# Table: elastic constant C12 and elastic constant C44 of crystals of the CsCl type that contain lanthanum

For 7 crystals of the CsCl type that contain lanthanum, the table lists elastic constant C12 and elastic constant C44. These are calculated values, obtained with PBEsol in the unnamed code. The mean atomic masses come straight from the chemical formulae rather than from the calculations.

```
crystal  C12 (GPa)  mean atomic mass (u)  C44 (GPa)
LaAg         55.10                123.39       24.5
CaLa         20.89                 89.49       27.1
LaCd         45.75                125.66       36.0
LaMg         30.85                 81.61       39.3
LaZn         42.01                102.14       39.4
LaIn         48.54                126.86       41.1
LaAl         44.52                 82.95       53.8
```

Of all the crystals here, LaAg has the highest elastic constant C12 (55.10 GPa) and CaLa the lowest (20.89 GPa). The table suggests that the elastic constant C12 tends to be higher in crystals whose mean atomic mass is higher, at least as a rule. CaLa has a higher mean atomic mass than LaMg (89.49 u against 81.61 u), but its elastic constant C12, 20.89 GPa, is lower than that of LaMg, 30.85 GPa.